For 11 crystals that contain palladium we compute the density and mean nearest-neighbour distance with PET-OMat-S in UPET. The table gives the values.

```json
[
  {"crystal": "K2PdF4", "structure": "I4/mmm", "density (g/cm³)": 3.479, "mean nearest-neighbour distance (Å)": 2.28},
  {"crystal": "CsRbPdIBr5", "structure": "Imm2", "density (g/cm³)": 4.272, "mean nearest-neighbour distance (Å)": 2.84},
  {"crystal": "Cs2PdPt2Se4", "structure": "Fmmm", "density (g/cm³)": 6.358, "mean nearest-neighbour distance (Å)": 2.77},
  {"crystal": "CoPdSi2Ge2", "structure": "R-3m", "density (g/cm³)": 6.503, "mean nearest-neighbour distance (Å)": 2.40},
  {"crystal": "InPdSi", "structure": "I4mm", "density (g/cm³)": 7.546, "mean nearest-neighbour distance (Å)": 2.72},
  {"crystal": "YPd3B", "structure": "Pm-3m", "density (g/cm³)": 8.644, "mean nearest-neighbour distance (Å)": 2.34},
  {"crystal": "Mn2Co2Ni3Pd", "structure": "Pmm2", "density (g/cm³)": 8.894, "mean nearest-neighbour distance (Å)": 2.50},
  {"crystal": "Cu3Ag2PdSn2", "structure": "Pm", "density (g/cm³)": 9.460, "mean nearest-neighbour distance (Å)": 2.75},
  {"crystal": "CoNiPd2", "structure": "P-6m2", "density (g/cm³)": 10.286, "mean nearest-neighbour distance (Å)": 2.62},
  {"crystal": "Pd2Ge", "structure": "P6_3/mmc", "density (g/cm³)": 10.309, "mean nearest-neighbour distance (Å)": 2.61},
  {"crystal": "PdPt5Ge3", "structure": "Amm2", "density (g/cm³)": 15.182, "mean nearest-neighbour distance (Å)": 2.52}
]
```

CsRbPdIBr5 gives the largest mean nearest-neighbour distance, 2.84 Å. At the other end, K2PdF4 gives 2.28 Å. We find no clear connection between the density and the mean nearest-neighbour distance here. Whether each crystal can be made lies outside what these calculations show, and some exist only on paper.